The table below lists the longitudinal speed of sound, density and estimated Vickers hardness of 7 crystals of space group Cm that contain phosphorus, all calculated with GFN1-xTB in tblite 0.8.0.

| crystal | longitudinal speed of sound (km/s) | density (g/cm³) | estimated Vickers hardness (GPa) |
|---|---|---|---|
| Al3Ga3As2P4 | 5.5 | 3.5 | 5.23 |
| Al2AsP | 6.0 | 3.1 | 5.00 |
| Ga2AsP | 4.9 | 4.4 | 4.99 |
| Al5Ga3As7P | 5.0 | 4.2 | 4.52 |
| Al3Ga2InAs3P3 | 5.0 | 4.0 | 4.32 |
| In7AsP6 | 4.5 | 4.7 | 3.48 |
| In2AsP | 4.1 | 5.1 | 2.85 |

As a rule, though not in every case, the crystals with a higher estimated Vickers hardness are also those with a higher longitudinal speed of sound. Ga2AsP and Al3Ga2InAs3P3 run against this tendency. Although the estimated Vickers hardness of Ga2AsP is higher, 4.99 GPa as against 4.32 GPa, its longitudinal speed of sound (4.9 km/s) is lower than that of Al3Ga2InAs3P3 (5.0 km/s).